### The maximum atomic spin moment and defect formation energy of point defects in crystals that contain hafnium from calculation

Below are the maximum atomic spin moment and defect formation energy of 16 point defects in crystals that contain hafnium. They were calculated, not measured. The method was PBE, and the program was VASP.

| crystal | crystal structure | defect | max. spin moment of an atom (μB) | defect formation energy (eV) |
|---|---|---|---|---|
| ZrHfCrN3 | P3m1 | Cr-on-Zr antisite, cell of 36 atoms | 2.58 | 2.92 |
| HfNiO3 | R-3 | Ni vacancy, cell of 39 atoms | 1.56 | 2.16 |
| Hf2VAlO8 | I-4 | V-on-Hf antisite (site 1 of 2), cell of 24 atoms | 0.85 | 5.14 |
| MgHfTa2O8 | P2 | Ta vacancy (site 1 of 2), cell of 23 atoms | 0.76 | 17.59 |
| ZrHfSi2O8 | I-4m2 | Si vacancy (site 1 of 2), cell of 35 atoms | 0.70 | 14.67 |
| Li2HfWO6 | R3 | Hf vacancy, cell of 39 atoms | 0.68 | 15.80 |
| HfSnO4 | Cmmm | Sn vacancy, +1.6% biaxial strain in the (100) plane, cell of 23 atoms | 0.63 | 11.08 |
| Zr3HfO8 | P-42m | Zr vacancy (site 2 of 2), cell of 23 atoms | 0.57 | 15.94 |
| ZrHfO4 | Pban | Hf vacancy, cell of 23 atoms | 0.57 | 16.13 |
| HfO2 | P4_2/nmc | Hf vacancy, cell of 23 atoms | 0.57 | 16.14 |
| Hf2TiVO8 | Pm | Hf vacancy (site 2 of 2), cell of 23 atoms | 0.41 | 12.61 |
| KLiHfN2 | P-4m2 | Hf vacancy, cell of 29 atoms | 0.39 | 10.11 |
| HfTiS4 | – | Ti vacancy, sheet, cell of 35 atoms | 0.27 | 7.78 |
| Ba3Hf2SnO9 | P-3m1 | Ba vacancy (site 2 of 2), cell of 29 atoms | 0.22 | 8.60 |
| Hf3GeO8 | P-43m | F interstitial, cell of 25 atoms | 0.10 | 0.93 |
| BaHfFe2Si2 | P4mm | Hf vacancy, cell of 23 atoms | 0.01 | 2.19 |

Sorting the crystals by maximum atomic spin moment does not put them in any clear order of defect formation energy.

The energies are for neutral defects. The pure elements serve as the source and sink of exchanged atoms.